# Electron affinity, band gap and ionisation energy of films that contain arsenic

The table below lists the electron affinity, band gap and ionisation energy of 6 films that contain arsenic. All values were calculated with WC in PySCF 2.15.1. Before these calculations, the crystal structures were relaxed with r2SCAN, which is another method.

```
crystal          crystal structure    film  electron affinity (eV)  band gap (eV)  ionisation energy (eV)
Al2InAs3(11-20)               P3m1   6.2 Å                   4.714            0.5                     5.2
Al2SbAs(11-20)                 R3m  10.5 Å                   4.392            0.5                     4.9
CdSnAs2(110)                 I-42d   8.7 Å                   4.165            0.7                     4.8
InAs(110)              zinc blende   6.5 Å                   4.393            0.4                     4.8
AlTlAsP(11-20)                P3m1  12.3 Å                   4.237            0.5                     4.7
In3Sb2As(100)                I-4m2   4.5 Å                   3.877            0.9                     4.7
```

- There is a general tendency for the electron affinity and the ionisation energy to rise together, so a larger electron affinity usually comes with a higher ionisation energy.
- InAs(110) and Al2SbAs(11-20) go against this tendency. InAs(110) has the larger electron affinity of the two (4.393 eV against 4.392 eV), but its ionisation energy (4.8 eV) is lower than that of Al2SbAs(11-20) (4.9 eV).
- A mean ionisation energy of 4.9 eV is found for the 3 crystals that contain aluminium, while the other crystals have a mean of 4.8 eV.